### Density of states near the Fermi level and defect formation energy for point defects in crystals that contain molybdenum

This table gives the density of states near the Fermi level and defect formation energy of 6 point defects in crystals that contain molybdenum. The values come from LDA calculations run in the unnamed plane-wave code.

| crystal | crystal structure | defect | DOS within 0.4 eV of the Fermi level (states/eV per atom) | defect formation energy (eV) |
|---|---|---|---|---|
| Zr2NbMoN4 | Pmm2 | Zr-on-Nb antisite, cell of 32 atoms | 0.38 | −1.283 |
| WMoN2 | P3m1 | Mo vacancy (site 1 of 2), cell of 31 atoms | 0.34 | 1.074 |
| ReMoS4 | – | S vacancy (next to 2 Mo and 1 Re), sheet, cell of 35 atoms | 0.33 | 1.508 |
| VMoN2 | P6_3/mmc | N vacancy, cell of 31 atoms | 0.46 | 3.042 |
| Nb2MoN3 | Cmcm | C interstitial, cell of 37 atoms | 0.31 | 4.597 |
| WMoSi4 | Cmmm | Si-on-Mo antisite, cell of 48 atoms | 0.25 | 5.615 |

The Si-on-Mo antisite in WMoSi4 has the highest defect formation energy, with 5.615 eV. The Zr-on-Nb antisite in Zr2NbMoN4 has the lowest, with −1.283 eV. In most cases, the crystal with the higher density of states near the Fermi level has the lower defect formation energy. Some pairs break this pattern. The N vacancy in VMoN2 and the Mo vacancy in WMoN2 go against this tendency. The N vacancy in VMoN2 has the higher density of states near the Fermi level of the two (0.46 states/eV per atom against 0.34 states/eV per atom). Yet its defect formation energy is higher (3.042 eV against 1.074 eV).

Only neutral defects are considered. Their energies assume exchange of atoms with the pure elements.